Table of distance to the site's neighbours and change in volume per atom for point defects in crystals that contain aluminium

9 point defects in crystals that contain aluminium. Columns: distance to the site's neighbours and change in volume per atom. Values calculated with LDA, run in GPAW.

| crystal | crystal structure | defect | mean distance to neighbours (Å) | change in volume (%) |
|---|---|---|---|---|
| Al3BN4 | P-43m | Co-doped, cell of 32 atoms | 1.9214 | 3.4 |
| Al4GaAs5 | Imm2 | 20% Ge | 2.4676 | 0.9 |
| GaAlP2 | P3m1 | Cd-doped, cell of 36 atoms | 2.4737 | 0.8 |
| Al4AsP3 | Amm2 | Sn-doped, cell of 32 atoms | 2.5452 | 1.1 |
| Al7Pt3 | Im-3m | 7.14% Ge | 2.5693 | 0.3 |
| Al2BiSb | P-4m2 | 25% Se | 2.6049 | −2.3 |
| Al4CuRu | R-3m | Pb-doped, cell of 24 atoms | 2.6556 | 1.7 |
| AlGa5As5P | P3m1 | 6.67% Te | 2.6628 | 2.0 |
| AlIn2SbAs2 | Imm2 | 10% Te | 2.8055 | 2.4 |

Checked change in volume per atom against distance to the site's neighbours: no clear connection in these data. Range of distance to the site's neighbours: from 1.9214 Å for Co-doped Al3BN4 to 2.8055 Å for AlIn2SbAs2 with 10% Te.